Computed minimum direct gap and effective electron mass for crystals of three elements

The table below holds the minimum direct gap and effective electron mass of 9 crystals of three elements, obtained from PBE calculations performed in FLEUR MaX-R8.1. The crystal structures were relaxed beforehand with r2SCAN.

| crystal | structure | minimum direct gap (eV) | electron mass (mₑ) |
|---|---|---|---|
| Rb3NaH4 | Pmmm | 2.38 | 0.5 |
| CaZrO3 | cubic perovskite | 3.65 | 0.5 |
| InCuO2 | P6_3/mmc | 0.75 | 0.5 |
| RbNaH2 | P4/mmm | 2.05 | 0.5 |
| LiAsSe2 | C2/m | 0.46 | 1.0 |
| BaClF | P4/nmm | 5.43 | 0.6 |
| AlBiO3 | cubic perovskite | 2.00 | 0.2 |
| HfSiC2 | P3m1 | 1.36 | 0.3 |
| CaTiO3 | cubic perovskite | 2.37 | 0.5 |

The minimum direct gap spans from 0.46 eV for LiAsSe2 to 5.43 eV for BaClF. Across these crystals, the effective electron mass does not follow the minimum direct gap in any evident way.